Crystals of space group P2/c that contain oxygen: lattice parameter b and lattice parameter a

The table below lists lattice parameter b and lattice parameter a for 10 crystals of space group P2/c that contain oxygen. All values were calculated at the PBE level with Quantum ESPRESSO 7.5.

```
crystal  b (Å)  a (Å)
Zn2SO4   4.511   5.55
Mg2SO4   4.548   5.95
ZrSiO4   5.378   5.32
YNbO4    5.485   5.13
YTaO4    5.534   5.15
ZrTiO4   5.534   5.52
VInO4    5.720   4.78
LuTaO4   5.740   4.98
ScNbO4   5.743   4.84
ZnWO4    5.818   4.74
```

The largest lattice parameter b in the table belongs to ZnWO4 (5.818 Å), the smallest to Zn2SO4 (4.511 Å). The lattice parameter b and the lattice parameter a broadly move in opposite directions: a larger lattice parameter b usually comes with a smaller lattice parameter a. A counterexample is ZrTiO4 against YNbO4: its lattice parameter b is larger (5.534 Å against 5.485 Å), but its lattice parameter a of 5.52 Å is larger than the 5.13 Å of YNbO4.